Here are 9 point defects in crystals that contain iron with their maximum atomic spin moment and density of states near the Fermi level, calculated with PBEsol using VASP 6.6.1.

| crystal | crystal structure | defect | max. spin moment of an atom (μB) | DOS within 0.4 eV of the Fermi level (states/eV per atom) |
|---|---|---|---|---|
| Fe2CoNi5 | Pmmm | Cr-doped, cell of 32 atoms | 2.8 | 0.91 |
| Fe2CoPt | P-6m2 | 25% Al | 2.5 | 1.17 |
| MnFe | CsCl type | 6.25% Ni | 1.7 | 1.40 |
| VFeN2 | P-4m2 | Mn-doped, cell of 32 atoms | 0.1 | 0.81 |
| FeCo2Ni4Pt | P-4m2 | Pt-on-Fe antisite, cell of 32 atoms | 2.7 | 1.17 |
| Fe3Co4 | I4mm | 12.5% Pd | 2.7 | 1.00 |
| MnFe2Ni6Pt3 | Pmm2 | 16.7% Li | 3.4 | 0.82 |
| CaTaFe4 | F-43m | Ta vacancy, cell of 23 atoms | 1.7 | 1.02 |
| BaAl9Fe2 | P6/mmm | Al vacancy (2-fold site), cell of 23 atoms | 1.1 | 0.60 |

The maximum atomic spin moment and the density of states near the Fermi level don't seem to be related in any clear way here. On average, the maximum atomic spin moment is 3.0 μB for the 3 crystals that contain nickel and 1.6 μB for the others. MnFe2Ni6Pt3 with 16.7% Li has the largest maximum atomic spin moment in the table, at 3.4 μB, and Mn-doped VFeN2 the smallest, at 0.1 μB.